Calculated band gap, ionisation energy and electron affinity for films with (100) faces

PBEsol calculations with GPAW 26.7.0 were performed for 8 films with (100) faces, and the resulting band gap, ionisation energy and electron affinity are given in the table. Structural relaxation was performed separately, using PBE, before the properties were computed.

```
crystal	crystal structure	film	band gap (eV)	ionisation energy (eV)	electron affinity (eV)
NaLiC2(100)	Imm2	4.1 Å	3.9	4.68	0.8
GaIn2N3(100)	Cmc2_1	10.4 Å	0.5	5.27	4.8
Ga2SbP(100)	Pmn2_1	4.1 Å	1.6	5.42	3.8
Na3PSe4(100)	P-42_1c	11.1 Å	1.4	5.42	4.0
Zr3Se2O4(100)	–	7 Å, Se at the surface	0.2	5.45	5.3
ZrGeO4(100)	I-4m2	5.8 Å	2.5	6.41	3.9
ZrHfTi2O8(100)	I-4m2	3.4 Å	3.1	7.03	3.9
SnO2(100)	–	7 Å, O at the surface	1.5	7.84	6.4
```

The largest band gap is found for NaLiC2(100) (3.9 eV), the smallest for Zr3Se2O4(100) (0.2 eV). Crystals with a larger electron affinity tend to show a smaller band gap. This tendency is not followed by SnO2(100) and GaIn2N3(100). Although the electron affinity of SnO2(100) is larger (6.4 eV against 4.8 eV), its band gap of 1.5 eV is larger than the 0.5 eV of GaIn2N3(100).